Calculated electron affinity, band gap and ionisation energy for films that contain yttrium

Here are 12 films that contain yttrium, each with its electron affinity, band gap and ionisation energy. None of these numbers is measured. They come from PBEsol calculations that I ran in Quantum ESPRESSO.

```
crystal,crystal structure,film,electron affinity (eV),band gap (eV),ionisation energy (eV)
Y2Al4Ga3N9(010),–,"14 Å, Y at the surface",1.8,1.1,2.95
Y2ScAlN4(11-20),R3m,8.1 Å,2.6,0.5,3.08
YAl2N3(110),Cmc2_1,5.0 Å,1.8,1.7,3.51
YScIn2N4(010),–,"9 Å, Y at the surface",2.1,1.4,3.54
YScInN3(010),Imm2,4.7 Å,2.4,1.5,3.89
KY2AgO4(010),C2/m,6.8 Å,1.5,2.6,4.10
YIn2N3(010),Immm,7.2 Å,3.7,0.4,4.13
YCuO2(11-20),R-3m,3.5 Å,2.3,2.5,4.80
Ba2YNbO6(110),Fm-3m,11.9 Å,2.7,2.6,5.28
YVPb2O6(010),Amm2,9.3 Å,3.7,2.4,6.10
YNbO4(001),P2/c,7.9 Å,3.6,3.6,7.21
YVO4(110),I4_1/amd,5.0 Å,4.4,3.1,7.56
```

Crystals with a higher ionisation energy mostly turn out to have a larger band gap as well. YIn2N3(010) and YAl2N3(110) break the pattern. With 4.13 eV, YIn2N3(010) has the higher ionisation energy (against 3.51 eV for YAl2N3(110)), while its band gap of 0.4 eV is smaller than the 1.7 eV of YAl2N3(110).